We report calculated mean nearest-neighbour distance and formation energy for 9 crystals that contain molybdenum. Calculations used PBEsol in Quantum ESPRESSO. The mean atomic mass is not a calculated quantity. It follows directly from the chemical formula.

| crystal | structure | mean nearest-neighbour distance (Å) | formation energy (eV/atom) | mean atomic mass (u) |
|---|---|---|---|---|
| NbRuMo2 | Heusler | 2.71 | 0.0847 | 96.47 |
| Nb5Mo3 | R32 | 2.63 | 0.0992 | 94.05 |
| NiMo5 | P-6m2 | 2.66 | 0.3437 | 89.74 |
| MoSbN | P4/nmm | 2.11 | 0.3971 | 77.24 |
| W2MoSi3C3 | I4mm | 1.99 | 0.2883 | 64.88 |
| Mn2MoSi | Heusler | 2.48 | −0.3572 | 58.48 |
| TiV2MoN4 | P3m1 | 2.08 | −1.2495 | 37.72 |
| Mg2MoN2Cl | P-6m2 | 2.17 | −0.7423 | 34.67 |
| BeMoO4 | I-4 | 1.64 | −2.2713 | 28.16 |

Crystals with a larger mean nearest-neighbour distance tend to have a higher mean atomic mass. Mg2MoN2Cl deviates from this trend: its mean nearest-neighbour distance (2.17 Å) exceeds that of W2MoSi3C3 (1.99 Å), yet its mean atomic mass (34.67 u) is lower than that of W2MoSi3C3 (64.88 u).